**Computed band gap, mean nearest-neighbour distance and work function across films with (11-20) faces that contain lead**

The table below lists the band gap, mean nearest-neighbour distance and work function of 15 films with (11-20) faces that contain lead, all calculated with PBEsol in GPAW.

| crystal | crystal structure | film | band gap (eV) | mean nearest-neighbour distance (Å) | work function (eV) |
|---|---|---|---|---|---|
| PtPb(11-20) | NiAs type | 6.5 Å | 0.00 | 2.747 | 4.41 |
| GePb(11-20) | P3m1 | 7.8 Å | 0.00 | 2.781 | 4.09 |
| PbS(11-20) | NiAs type | 10.2 Å | 0.00 | 2.841 | 4.27 |
| Ba3Sn7Pb8(11-20) | – | 8 Å, Pb at the surface | 0.00 | 3.190 | 3.69 |
| Si5Pb(11-20) | P3m1 | 4.0 Å | 0.00 | 2.461 | 4.48 |
| SiPbC2(11-20) | R3m | 10.2 Å | 0.00 | 1.954 | 4.58 |
| Pb2TeSe(11-20) | R-3m | 6.6 Å | 0.00 | 3.014 | 4.46 |
| SnPbSe2(11-20) | R-3m | 6.4 Å | 0.00 | 2.885 | 4.19 |
| Si2PbC3(11-20) | P3m1 | 4.9 Å | 0.00 | 1.851 | 4.84 |
| SiGePbC(11-20) | P3m1 | 5.7 Å | 0.00 | 2.073 | 4.85 |
| CdPb(11-20) | WC type | 5.1 Å | 0.00 | 3.063 | 3.84 |
| SiGe2Pb(11-20) | R3m | 6.2 Å | 0.00 | 2.529 | 4.71 |
| SnPb2Se3(11-20) | P-3m1 | 6.4 Å | 0.00 | 2.883 | 4.12 |
| Sn2PbS3(11-20) | P-3m1 | 6.1 Å | 0.00 | 2.703 | 4.05 |
| Pb2SeS(11-20) | R-3m | 6.4 Å | 0.00 | 2.889 | 4.39 |

On the whole, the work function and the mean nearest-neighbour distance move in opposite directions: a larger work function tends to come with a smaller mean nearest-neighbour distance. Pb2TeSe(11-20) and Sn2PbS3(11-20) go the other way. Although the work function of Pb2TeSe(11-20) (4.46 eV) is larger than that of Sn2PbS3(11-20) (4.05 eV), the mean nearest-neighbour distance of Pb2TeSe(11-20) (3.014 Å) is larger than that of Sn2PbS3(11-20) (2.703 Å). We see this again for Pb2SeS(11-20) compared with GePb(11-20): the work function is 4.39 eV for Pb2SeS(11-20) and 4.09 eV for GePb(11-20), so Pb2SeS(11-20) has the larger work function, but the mean nearest-neighbour distance of Pb2SeS(11-20) is larger at 2.889 Å versus 2.781 Å. In terms of mean nearest-neighbour distance, Si2PbC3(11-20) sits at the low end with 1.851 Å and Ba3Sn7Pb8(11-20) at the high end with 3.190 Å. With a work function of 4.48 eV for Si5Pb(11-20) and 4.46 eV for Pb2TeSe(11-20), the two are almost equal there, yet the mean nearest-neighbour distance is 2.461 Å against 3.014 Å.